### Computed change in volume per atom and density of states near the Fermi level for point defects in crystals that contain titanium

We calculated the change in volume per atom and density of states near the Fermi level of 10 point defects in crystals that contain titanium with r2SCAN, using the unnamed plane-wave code, and collected the results in this table.

| crystal | crystal structure | defect | change in volume (%) | DOS within 0.4 eV of the Fermi level (states/eV per atom) |
|---|---|---|---|---|
| Hf3TiC2N2 | P4mm | S-doped, cell of 32 atoms | 2.88 | 0.198 |
| TiTaSi4 | F222 | Sc-doped, cell of 36 atoms | 1.09 | 0.248 |
| Ti4O5 | I4/m | 25% Cd | 14.69 | 0.339 |
| TiVMo2N4 | P-3m1 | 6.25% O | 0.37 | 0.401 |
| HfTi3N4 | Cmmm | Zr-doped, cell of 32 atoms | 1.68 | 0.404 |
| Ti2NbSi2 | P4/mbm | Sc-doped, cell of 30 atoms | 1.20 | 0.519 |
| TiPt3 | Cu3Au type | Mo-doped, cell of 32 atoms | 0.35 | 0.625 |
| Zr3Ti3SiGe2 | P-62m | Sb-doped, cell of 54 atoms | 0.76 | 0.627 |
| Ti2Pd | I4/mmm | 20% Pt | −0.11 | 0.676 |
| Ti3Ir | Pm-3n | Fe-doped, cell of 32 atoms | −0.65 | 1.251 |

Ti4O5 with 25% Cd comes out on top for change in volume per atom with 14.69 %, while Fe-doped Ti3Ir sits at the bottom with −0.65 %. Crystals with a larger change in volume per atom tend to have a lower density of states near the Fermi level. Compare Zr-doped HfTi3N4 with Sc-doped TiTaSi4. Although the change in volume per atom of Zr-doped HfTi3N4 is larger (1.68 % against 1.09 %), its density of states near the Fermi level is higher, at 0.404 states/eV per atom against 0.248 states/eV per atom.